### Formation energy, volume per atom and maximum zone-centre phonon frequency without LO shift for crystals of space group P4/mmm

For 14 crystals of space group P4/mmm, the table lists formation energy, volume per atom and maximum zone-centre phonon frequency without LO shift as calculated at the SevenNet-l3i5 level in SevenNet 0.13.0.

| crystal | formation energy (eV/atom) | volume per atom (Å³) | max. phonon at Γ, no LO shift (cm⁻¹) |
|---|---|---|---|
| WMoN2 | 0.09 | 10.43 | 215.5 |
| FeNi6Pt | -0.09 | 11.43 | 276.8 |
| Ti2CuPt | -0.50 | 15.22 | 272.5 |
| Ti2SnPbS6 | -0.75 | 21.70 | 406.2 |
| CaRuSeO2 | -1.14 | 16.28 | 521.7 |
| LiInO2 | -1.34 | 10.60 | 664.6 |
| Ba2YAg3O6 | -1.57 | 17.67 | 659.6 |
| CaYAsS | -1.81 | 24.07 | 223.2 |
| ScNbPb2O6 | -2.22 | 13.93 | 713.0 |
| Mg2ZrTiO6 | -2.43 | 12.70 | 886.5 |
| NaLaSi2O6 | -2.65 | 9.82 | 893.5 |
| Sr3Zr2PbO9 | -2.67 | 15.09 | 733.1 |
| KScHf2O6 | -2.97 | 13.49 | 846.2 |
| Sr3Ti2NbO9 | -3.02 | 12.78 | 611.9 |

On the whole, the maximum zone-centre phonon frequency without LO shift falls as the formation energy rises, though not for every pair. Mg2ZrTiO6 and Sr3Ti2NbO9 go against this: Mg2ZrTiO6 has the higher formation energy of the two (-2.43 eV/atom against -3.02 eV/atom), yet its maximum zone-centre phonon frequency without LO shift is higher (886.5 cm⁻¹ against 611.9 cm⁻¹). Averaged over the 9 crystals that contain oxygen, the formation energy is -2.22 eV/atom. For the rest it is -0.61 eV/atom. I find the largest value of formation energy for WMoN2, 0.09 eV/atom, and the smallest for Sr3Ti2NbO9, -3.02 eV/atom.